Below are 9 crystals that contain yttrium with their band gap and effective hole mass. Every value comes from a PBE calculation in CP2K 2026.2. All calculations start from structures that had been relaxed with PBEsol.

| crystal | band gap (eV) | hole mass (mₑ) |
|---|---|---|
| YScTa2O8 (P2) | 4.203 | 2.642 |
| Y3ScO6 (P3m1) | 3.703 | 0.985 |
| LaYTaNbO8 (C2) | 3.633 | 2.000 |
| Y2TaNbO8 (P-1) | 3.548 | 1.815 |
| La2Y2ScAl3O12 (P-4) | 3.494 | 1.092 |
| Y5ScTa2O14 (C2/m) | 3.464 | 2.405 |
| YAlN2 (Pm) | 1.001 | 0.565 |
| YSc4AlInN7 (Cm) | 0.681 | 0.460 |
| Y3Sc2InN6 (P3m1) | 0.476 | 0.429 |

In general, the effective hole mass is larger where the band gap is larger, though not in every case. Compare Y3ScO6 with Y5ScTa2O14: a larger band gap for Y3ScO6 (3.703 eV against 3.464 eV) comes with a smaller effective hole mass (0.985 mₑ against 2.405 mₑ). Of all entries, YScTa2O8 shows the largest band gap and Y3Sc2InN6 the smallest band gap. Not all of these crystals are necessarily accessible. Calculations like these cannot decide that, and some structures exist only on paper.